**Point defects in crystals that contain tellurium: defect formation energy and gap between filled and empty levels**

The table below lists the defect formation energy and gap between filled and empty levels of 6 point defects in crystals that contain tellurium, all calculated with PBE in CP2K.

| crystal | crystal structure | defect | defect formation energy (eV) | gap between filled and empty levels (eV) |
|---|---|---|---|---|
| GeBi2Te2Se2 | – | Bi vacancy (next to 3 Se and 3 Te), sheet, cell of 27 atoms | 1.464 | 0.00 |
| BiSbTe2Se | – | Te-on-Sb antisite, sheet, cell of 20 atoms | 1.046 | 0.00 |
| NaBiTeSe | R3m | Na vacancy, cell of 27 atoms | 2.561 | 0.00 |
| TiTeS | – | Ti vacancy, sheet, cell of 35 atoms | 3.978 | 0.07 |
| Pb4Te2SeS | C2/m | Se-on-Pb antisite (next to 1 S, 2 Se and 3 Te), cell of 32 atoms | 1.873 | 0.19 |
| Sb2TeSeS | – | Te vacancy (6-fold site), sheet, cell of 19 atoms | 1.202 | 0.86 |

For these crystals, the defect formation energy and the gap between filled and empty levels appear to vary independently of one another. The 3 crystals that contain sulfur have a mean gap between filled and empty levels of 0.37 eV, compared with 0.00 eV for the rest. The defect energies are for neutral defects, with atoms exchanged with the pure elements.